Computed birefringence, refractive index and density in crystals that contain silver

The following 6 crystals that contain silver are listed with their birefringence, refractive index and density, as calculated with LDA in the program VASP 6.6.1.

```json
[
  {"crystal": "GaAgO2", "structure": "P6_3/mmc", "birefringence, extraordinary less ordinary index": -0.2090, "long-wavelength refractive index": 2.50, "density (g/cm³)": 7.532},
  {"crystal": "AgPN2", "structure": "I-42d", "birefringence, extraordinary less ordinary index": -0.0683, "long-wavelength refractive index": 2.47, "density (g/cm³)": 6.520},
  {"crystal": "AgCl", "structure": "rock salt", "birefringence, extraordinary less ordinary index": 0.0000, "long-wavelength refractive index": 2.40, "density (g/cm³)": 6.187},
  {"crystal": "RbAg3Cl4", "structure": "Pm-3m", "birefringence, extraordinary less ordinary index": 0.0000, "long-wavelength refractive index": 2.20, "density (g/cm³)": 5.164},
  {"crystal": "Cs2YAgF6", "structure": "Fm-3m", "birefringence, extraordinary less ordinary index": 0.0000, "long-wavelength refractive index": 1.63, "density (g/cm³)": 5.300},
  {"crystal": "AgBiF4", "structure": "R-3m", "birefringence, extraordinary less ordinary index": 0.0701, "long-wavelength refractive index": 1.88, "density (g/cm³)": 7.482}
]
```

There is a tendency for the refractive index to be lower where the birefringence is higher. One counterexample is AgBiF4, whose birefringence of 0.0701 is higher than that of Cs2YAgF6 (0.0000), although its refractive index, 1.88, is higher than the 1.63 of Cs2YAgF6. Of the crystals in the table, AgBiF4 has the highest birefringence at 0.0701, and GaAgO2 has the lowest, at -0.2090.